Band gaps of crystals of space group P2_1/m

The table lists the band gaps of 12 crystals of space group P2_1/m, as calculated with GLLB-SC in GPAW 26.7.0. The crystal structures had been relaxed with PBE before these calculations. The mean atomic mass is derived from the formula of each crystal rather than calculated.

| crystal | band gap (eV) | mean atomic mass (u) |
|---|---|---|
| Sn2PbTe2Se | 0.49 | 129.80 |
| GeSn2Te2Se | 0.50 | 107.37 |
| ZrHfSe4 | 1.41 | 97.60 |
| Hf2GeN4 | 2.95 | 69.38 |
| ZrHfO4 | 7.36 | 55.62 |
| GeSn2N4 | 1.46 | 52.30 |
| HfSiGeN4 | 3.90 | 47.89 |
| Ge2SnN4 | 2.11 | 45.71 |
| ZrTiS4 | 1.42 | 44.56 |
| SiGeSnN4 | 3.00 | 39.35 |
| ZrTiO4 | 4.93 | 33.85 |
| NaHO | 6.88 | 13.33 |

Of all crystals in the table, Sn2PbTe2Se has the smallest band gap (0.49 eV) and ZrHfO4 the largest (7.36 eV). A tendency can be seen for the band gap to be smaller in crystals whose mean atomic mass is higher. This does not hold for every pair. ZrHfO4 has a higher mean atomic mass than ZrTiS4 (55.62 u against 44.56 u), but a larger band gap (7.36 eV against 1.42 eV). For Hf2GeN4 and GeSn2N4, too, the tendency does not hold. The mean atomic mass of Hf2GeN4 is higher (69.38 u against 52.30 u), but a band gap of 2.95 eV is calculated for Hf2GeN4, which is larger than the 1.46 eV obtained for GeSn2N4.